**Results for films that contain aluminium: work function and density of states near the Fermi level**

This table holds calculated work function and density of states near the Fermi level for 14 films that contain aluminium. The calculations used optB88-vdW and were run in SIESTA 5.4.2. I took the structures from an earlier relaxation with PBEsol.

\begin{tabular}{lrrrr}
\hline
crystal & crystal structure & film & work function (eV) & DOS within 0.2 eV of the Fermi level (states/eV per atom) \\
\hline
VAl3O6(0001) & – & 9 Å, V at the surface & 3.249 & 0.51 \\
MgAl2Cu2(010) & – & 9 Å, Mg at the surface & 3.335 & 0.40 \\
Al3Ni(010) & Pnma & 7.3 Å & 3.698 & 0.48 \\
Al2InCu2(010) & – & 9 Å, In at the surface & 3.969 & 0.37 \\
Al5Mo(10-10) & P6\_322 & 12.7 Å & 3.991 & 0.33 \\
Al6Co(100) & I4/mmm & 4.2 Å & 4.026 & 0.68 \\
Al3Cu2(010) & – & 9 Å, Al at the surface & 4.050 & 0.37 \\
Al2Cu2Sn(010) & – & 9 Å, Sn at the surface & 4.179 & 0.36 \\
Al2Ni(100) & – & 8 Å, Al at the surface & 4.459 & 0.32 \\
Al2CoNi(100) & P2\_1 & 9.1 Å & 4.490 & 0.59 \\
Al3Cu2Ir(010) & Cmmm & 6.3 Å & 4.693 & 0.36 \\
Al2NiRh(110) & P4/mmm & 10.4 Å & 4.699 & 0.46 \\
AlPd(110) & CsCl type & 12.9 Å & 4.714 & 0.33 \\
AlNi3(111) & Cu3Au type & 4.1 Å & 4.773 & 1.20 \\
\hline
\end{tabular}

At the top of the work function range is AlNi3(111) with 4.773 eV, and at the bottom is VAl3O6(0001) with 3.249 eV. Knowing the work function of a crystal in this set says little about its density of states near the Fermi level.